**Outward shift of the neighbours, defect formation energy and maximum shift of a host atom in point defects in crystals that contain germanium**

This table covers 10 point defects in crystals that contain germanium. For each, it gives the outward shift of the neighbours, defect formation energy and maximum shift of a host atom. We calculated them with PBEsol in GPAW 26.7.0.

| crystal | crystal structure | defect | mean outward shift of neighbours (Å) | defect formation energy (eV) | max. shift of a host atom (Å) |
|---|---|---|---|---|---|
| Ge3Sn | P6_3mc | Sn vacancy, cell of 31 atoms | −0.53 | 2.0 | 0.58 |
| Si4GeSn3 | R3m | Si vacancy (site 3 of 4), cell of 31 atoms | −0.25 | 1.4 | 0.45 |
| Ge7C | P-43m | C vacancy, cell of 31 atoms | −0.21 | −0.6 | 0.21 |
| Si4Ge3Sn | Cm | Ge-on-Sn antisite, cell of 32 atoms | −0.11 | −0.3 | 0.14 |
| Ge2SiN4 | P2_1/m | Si-on-Ge antisite (site 2 of 2), cell of 28 atoms | −0.08 | −2.3 | 0.09 |
| TaSi5Ge6 | P-4m2 | Si-on-Ge antisite (site 1 of 3), cell of 24 atoms | −0.05 | −0.1 | 0.38 |
| SiGe4 | C2/m | Si-on-Ge antisite (site 3 of 4), cell of 30 atoms | −0.04 | 0.1 | 0.04 |
| V6GaGe | Pm-3 | Ge vacancy, cell of 31 atoms | 0.01 | 4.7 | 0.04 |
| GeSnO4 | Pmn2_1 | Sn vacancy, cell of 23 atoms | 0.03 | 11.8 | 0.37 |
| Si7Ge3 | Imm2 | Ge-on-Si antisite (site 4 of 4), cell of 30 atoms | 0.04 | −0.1 | 0.04 |

- Among these crystals, 4 contain tin. Their mean maximum shift of a host atom is 0.39 Å. For the rest it is 0.13 Å.
- Crystals with a larger outward shift of the neighbours mostly have a smaller maximum shift of a host atom.
- An exception is the Sn vacancy in GeSnO4. Its outward shift of the neighbours of 0.03 Å is larger than the −0.08 Å of the Si-on-Ge antisite in Ge2SiN4. Its maximum shift of a host atom of 0.37 Å is larger than the 0.09 Å of the Si-on-Ge antisite in Ge2SiN4.